The table below gives density and mean nearest-neighbour distance for 12 crystals that contain indium, all calculated with r2SCAN using the unnamed plane-wave code.

```
crystal              density (g/cm³)  mean nearest-neighbour distance (Å)
Na5In3O4 (P2)                  3.898                               2.1235
In2O3 (Pnma)                   7.777                               2.1320
Al5InP6 (Pmm2)                 2.827                               2.3820
Al2In2BAs5 (R3m)               4.773                               2.3854
InCoAgSe3 (Cm)                 5.582                               2.4702
AlGaIn2Se4 (I-42m)             5.113                               2.5962
In3Sb2P (Pmm2)                 5.382                               2.6856
In3Cu2 (C2/m)                  8.066                               2.7240
YSc2InAs4 (I4/mmm)             5.478                               2.8094
InCu (P4/mmm)                  8.716                               2.8270
InPd2Sn (P4/mmm)               9.952                               2.8397
Ti12GaIn2Sn (P-6m2)            5.889                               2.8775
```

As a rule, the higher the density, the larger the mean nearest-neighbour distance, although the trend is not strict. One exception is In2O3: its density is higher than that of AlGaIn2Se4 (7.777 g/cm³ against 5.113 g/cm³), yet its mean nearest-neighbour distance is smaller (2.1320 Å against 2.5962 Å).